The table below collects the Fermi velocity and density of states near the Fermi level for 14 crystals of three elements, computed with PBE in VASP. These calculations start from structures relaxed earlier with another method, namely PBEsol. Keep in mind that the mean atomic mass is not an output of the calculations, because the formula fixes it.

```
crystal,structure,mean Fermi velocity (×10⁵ m/s),DOS within 0.2 eV of the Fermi level (states/eV per atom),mean atomic mass (u)
ZrCu2Pd,P4/mmm,3.562,0.8,81.18
ZrWSi2,Pmmm,5.451,0.6,82.81
LiIn2Ru,Heusler,6.462,0.5,84.41
MgHgS2,P4/mmm,5.548,0.2,72.25
Pt2SiGe,P4mm,7.844,0.2,122.72
TaWMo,I4mm,8.226,0.4,153.58
Nb2CN,P-6m2,3.645,0.5,52.96
Al2CoAg,P4mm,4.737,0.4,55.19
TaW2Mo,P2/m,7.600,0.4,161.15
CuBiS2,Amm2,4.368,0.3,84.16
Mn2FePt,F-43m,1.962,1.1,90.20
Mn2ZnAl,P4/mmm,3.718,0.7,50.56
In2SbN,R3m,4.989,0.4,91.35
ZrVSi2,Pmmm,3.790,0.7,49.58
```

As a rough rule in this table, a higher density of states near the Fermi level goes along with a lower Fermi velocity, with some exceptions. Not every pair fits. With 0.5 states/eV per atom, LiIn2Ru has a higher density of states near the Fermi level than CuBiS2 (0.3 states/eV per atom), and still its Fermi velocity of 6.462 ×10⁵ m/s is higher than that of CuBiS2, 4.368 ×10⁵ m/s. Next, TaWMo and MgHgS2 give us one more exception. Even though TaWMo has the higher density of states near the Fermi level (0.4 states/eV per atom, compared with 0.2 states/eV per atom for MgHgS2), the Fermi velocity of TaWMo is higher, at 8.226 ×10⁵ m/s against 5.548 ×10⁵ m/s. On average, the 3 crystals that contain tungsten come to a Fermi velocity of 7.092 ×10⁵ m/s, while the remaining crystals average 4.602 ×10⁵ m/s. Nothing in the table has a Fermi velocity above that of TaWMo, 8.226 ×10⁵ m/s, or below that of Mn2FePt, 1.962 ×10⁵ m/s.